### Calculated density of states near the Fermi level and mean nearest-neighbour distance of crystals that contain barium

Calculations with PBEsol in Quantum ESPRESSO gave the density of states near the Fermi level and mean nearest-neighbour distance of 10 crystals that contain barium, which the table reports. Calculations of this kind do not show whether all of these crystals can be made. Some exist only on paper.

| crystal | DOS within 0.2 eV of the Fermi level (states/eV per atom) | mean nearest-neighbour distance (Å) |
|---|---|---|
| BaLaMg4 (F-43m) | 0.9 | 3.3154 |
| BaNa6Sb (R-3m) | 0.6 | 3.3148 |
| BaSb2 (C2/m) | 0.4 | 3.1794 |
| BaSrCuP2 (Cmc2_1) | 0.6 | 2.6040 |
| BaNi2GeAs (C2/m) | 0.7 | 2.5160 |
| Ba2ScZrO6 (Fm-3m) | 0.7 | 2.2554 |
| BaNb2PbO6 (Fm-3m) | 0.3 | 2.1978 |
| BaHf3O6 (P4/mmm) | 0.5 | 2.1748 |
| BaIrO3 (cubic perovskite) | 0.8 | 2.1723 |
| BaSrRh2O6 (P4/mmm) | 1.1 | 2.1347 |

In the table, the density of states near the Fermi level of BaSrRh2O6 (1.1 states/eV per atom) is the highest, and that of BaNb2PbO6 (0.3 states/eV per atom) the lowest. The table shows no clear relation between the density of states near the Fermi level and the mean nearest-neighbour distance.